Below are 7 crystals of space group R-3m. We calculated their minimum direct gap and effective electron mass with optB88-vdW, using SIESTA. Before these calculations, the structures were relaxed with a different method, PBEsol. The column with mean atomic mass is not a result of the calculations. It follows directly from the formula.

| crystal | minimum direct gap (eV) | mean atomic mass (u) | electron mass (mₑ) |
|---|---|---|---|
| AlIn4N5 | 0.7 | 56 | 0.127 |
| Y4AlN5 | 1.0 | 45 | 0.218 |
| AlGa4N5 | 1.4 | 38 | 0.254 |
| Mg5Hg2O7 | 1.3 | 45 | 0.277 |
| Mg5Cd2O7 | 2.3 | 33 | 0.321 |
| Sc6InN7 | 1.2 | 34 | 0.327 |
| Mg5Zn2O7 | 3.4 | 26 | 0.334 |

Compare the mean atomic mass and effective electron mass columns. Mostly, where the mean atomic mass is higher, the effective electron mass is smaller. Not all crystals follow it. Mg5Hg2O7 has a higher mean atomic mass than AlGa4N5, 45 u versus 38 u. Its effective electron mass, however, is larger: 0.277 mₑ versus 0.254 mₑ.